# Calculated lattice parameter a, shear modulus and elastic constant C33 for crystals of space group P-6m2 that contain germanium

This table contains calculated values of lattice parameter a, shear modulus and elastic constant C33 for 7 crystals of space group P-6m2 that contain germanium. The calculations used r2SCAN and were carried out in the unnamed code. Mean atomic masses are obtained from the formulas, not from the calculations.

| crystal | a (Å) | mean atomic mass (u) | shear modulus (GPa) | C33 (GPa) |
|---|---|---|---|---|
| La3ScGe3 | 4.662 | 97.1 | 29 | 67.74 |
| BaAlGe | 4.352 | 79.0 | 38 | 75.76 |
| RbGe2AsBr2 | 4.059 | 77.6 | 15 | 70.45 |
| Cr3Ge2 | 4.048 | 60.2 | 75 | 365.14 |
| SiGe | 3.907 | 50.4 | 63 | 203.89 |
| W2SiGe | 3.168 | 117.1 | 118 | 420.36 |
| Mo2GeC | 3.004 | 69.1 | 151 | 495.88 |

In general, where the elastic constant C33 is higher, the shear modulus is higher too. The tendency does not hold for RbGe2AsBr2 compared with La3ScGe3. Although the elastic constant C33 of RbGe2AsBr2 is higher (70.45 GPa against 67.74 GPa), its shear modulus, 15 GPa, is lower than the 29 GPa of La3ScGe3. The largest value of shear modulus is found for Mo2GeC, the smallest for RbGe2AsBr2. The two values are 151 GPa and 15 GPa.